I ran PBE calculations in GPAW 26.7.0 for 9 crystals of space group Cm, and the table collects their formation energy and net spin moment per atom. The mean atomic mass is not a calculated result. It follows from the formula.

```
crystal     mean atomic mass (u)  formation energy (eV/atom)  net moment per atom (μB)
FeNiB                       41.8                       -0.25                     0.736
FePtB                       87.2                       -0.09                     0.778
MgNiSe2                     60.2                       -0.60                     0.124
FePdB                       57.7                       -0.06                     0.791
CoH4BrClO2                  23.4                       -0.84                     0.333
CdCuSeSO8                   34.6                       -0.90                     0.083
NbVMoO6                     37.3                       -2.20                     0.444
MgCuO2                      30.0                       -1.46                     0.219
Fe2Co3Ni                    57.9                        0.02                     1.837
```

Of all entries, Fe2Co3Ni has the largest net spin moment per atom, at 1.837 μB, and CdCuSeSO8 has the smallest, at 0.083 μB. Sorting by formation energy puts the crystals roughly, but not exactly, in order of rising net spin moment per atom.

One case against the trend: for MgNiSe2 the formation energy is -0.60 eV/atom and the net spin moment per atom is 0.124 μB, for NbVMoO6 the formation energy is -2.20 eV/atom and the net spin moment per atom is 0.444 μB. The higher formation energy here comes with the smaller net spin moment per atom. Mean net spin moment per atom: 1.036 μB for the 4 crystals that contain iron, 0.241 μB for all others.